Calculated bulk modulus, estimated Vickers hardness and elastic constant C11 of crystals that contain indium

The table lists bulk modulus, estimated Vickers hardness and elastic constant C11 for 8 crystals that contain indium, calculated with PET-OMAD-S in UPET.

| crystal | structure | bulk modulus (GPa) | estimated Vickers hardness (GPa) | C11 (GPa) |
|---|---|---|---|---|
| AlIn6Sb7 | R3m | 43.64 | 3.22 | 74.35 |
| Ga6InSb7 | R3m | 46.33 | 3.67 | 82.89 |
| GaInBSb3 | P3m1 | 54.29 | 3.74 | 80.55 |
| GaIn3As4 | P-43m | 55.68 | 4.07 | 79.20 |
| GaInAs2 | P-4m2 | 57.86 | 4.35 | 103.53 |
| AlGaIn2As4 | P-42m | 58.99 | 4.34 | 83.52 |
| Al3InAs4 | P-43m | 63.19 | 4.82 | 90.80 |
| Al2InP2N | P3m1 | 93.16 | 6.35 | 159.63 |

A higher bulk modulus generally goes with a higher estimated Vickers hardness here, though not in every case. Not every pair fits. Although the bulk modulus of AlGaIn2As4 is higher than that of GaInAs2 (58.99 GPa, 57.86 GPa), its estimated Vickers hardness, 4.34 GPa, is lower than the 4.35 GPa of GaInAs2. No crystal in the table exceeds Al2InP2N in bulk modulus (93.16 GPa), and none falls below AlIn6Sb7 (43.64 GPa). The 3 crystals that contain antimony have a mean bulk modulus of 48.09 GPa, the others one of 65.78 GPa.